For 9 crystals that contain nitrogen I ran PBE calculations in VASP. The table shows the resulting volume per atom and formation energy. I didn't compute the mean atomic mass. It is simply worked out from the formula.

| crystal | structure | mean atomic mass (u) | volume per atom (Å³) | formation energy (eV/atom) |
|---|---|---|---|---|
| Ti3Nb2C2N3 | R3m | 40 | 10.3 | −1.1761 |
| TiW3CN3 | P3m1 | 82 | 10.3 | −0.3866 |
| Cr3GaN | Pm-3m | 48 | 11.2 | −0.2538 |
| Hf2MoN3 | P-3m1 | 82 | 11.2 | −1.2116 |
| Mg2Ni3N | R-3m | 40 | 11.9 | 0.1327 |
| MgZnGeSnN4 | P1 | 42 | 13.0 | −0.2550 |
| Y2ScAsN4 | Pmm2 | 44 | 15.6 | −0.9891 |
| Al3InAs2N2 | P3m1 | 47 | 17.9 | −0.3499 |
| CsRbHf2Cu2N4 | I-42m | 76 | 19.4 | −0.5745 |

I can't see any clear relation between the formation energy and the volume per atom in this table.